## Calculated density of states near the Fermi level and mean nearest-neighbour distance of sheets that contain selenium

The data cover 10 sheets that contain selenium. Their density of states near the Fermi level and mean nearest-neighbour distance were computed in GPAW 26.7.0 at the PBEsol level.

\begin{tabular}{lrr}
\hline
crystal & DOS within 0.2 eV of the Fermi level (states/eV per atom) & mean nearest-neighbour distance (Å) \\
\hline
Re3SeS5 & 0.328 & 2.380 \\
NbWSeS3 & 0.525 & 2.432 \\
NbPtSe2S2 & 0.505 & 2.453 \\
AlPTe2Se2 & 0.396 & 2.557 \\
HfMo2TeSe5 & 0.258 & 2.563 \\
NbMoTeSe3 & 0.703 & 2.567 \\
TiMoTe3Se & 0.620 & 2.612 \\
HgGeSe3 & 0.495 & 2.635 \\
ZrMoTe2Se2 & 0.633 & 2.637 \\
GeSnPbSe4 & 0.394 & 2.724 \\
\hline
\end{tabular}

No clear link between the density of states near the Fermi level and the mean nearest-neighbour distance appears in these data. The mean nearest-neighbour distance ranges from 2.380 Å for Re3SeS5 to 2.724 Å for GeSnPbSe4.